**Density, minimum direct gap and mean nearest-neighbour distance of crystals that contain lanthanum: calculated values**

The table below lists the density, minimum direct gap and mean nearest-neighbour distance of 13 crystals that contain lanthanum, as they were calculated with PBE in the unnamed code.

| crystal | density (g/cm³) | minimum direct gap (eV) | mean nearest-neighbour distance (Å) |
|---|---|---|---|
| La2TaPO8 (Cm) | 6.736 | 3.30 | 1.909 |
| LaCuO2 (R-3m) | 5.298 | 2.51 | 1.975 |
| LaTaO4 (C2/c) | 7.534 | 4.33 | 1.992 |
| La4Ti3O12 (R-3) | 6.203 | 3.02 | 2.029 |
| LiLaTiO4 (P4/nmm) | 4.885 | 2.45 | 2.036 |
| LaAlO3 (I4/mcm) | 6.372 | 3.68 | 2.043 |
| NaSr2LaTi4O12 (P-42m) | 4.990 | 1.87 | 2.090 |
| BaLa2TiO6 (R32) | 5.096 | 2.33 | 2.113 |
| La2Hf2O7 (Fd-3m) | 7.807 | 4.27 | 2.170 |
| LaHO (Fddd) | 4.914 | 2.37 | 2.410 |
| LaF3 (Fm-3m) | 6.438 | 4.91 | 2.541 |
| LaScTa2Se8 (Cm) | 5.718 | 0.66 | 2.543 |
| LaAs (zinc blende) | 4.500 | 1.45 | 2.948 |

In most cases, a crystal with a higher density than another also had a larger minimum direct gap. One exception was LaScTa2Se8: its density was higher than that of LiLaTiO4 (5.718 g/cm³ against 4.885 g/cm³), yet its minimum direct gap, 0.66 eV, was smaller than the 2.45 eV of LiLaTiO4. Of all the crystals listed, LaF3 had the largest minimum direct gap and LaScTa2Se8 the smallest.